**Summary of volume per atom and maximum atomic spin moment for crystals of space group P-6m2 that contain cobalt**

We calculated the volume per atom and maximum atomic spin moment of 9 crystals of space group P-6m2 that contain cobalt with r2SCAN, using VASP 6.6.1, and the results are given below.

```
crystal	volume per atom (Å³)	max. spin moment of an atom (μB)
InCo4Bi	14.859	1.85
Fe2CoPt	12.960	3.10
Co2CuAg	12.910	1.96
BaSrCo2O6	12.448	0.79
TaAlCo6	11.654	1.34
Co6NiAg	11.531	1.93
Co6NiIr	11.240	1.88
FeCo2	11.118	2.74
Co3Cu	10.922	1.85
```

The maximum atomic spin moment and the volume per atom did not appear to be related in any clear way here. InCo4Bi (1.85 μB) and Co6NiIr (1.88 μB) were close in maximum atomic spin moment but far apart in volume per atom, at 14.859 Å³ and 11.240 Å³.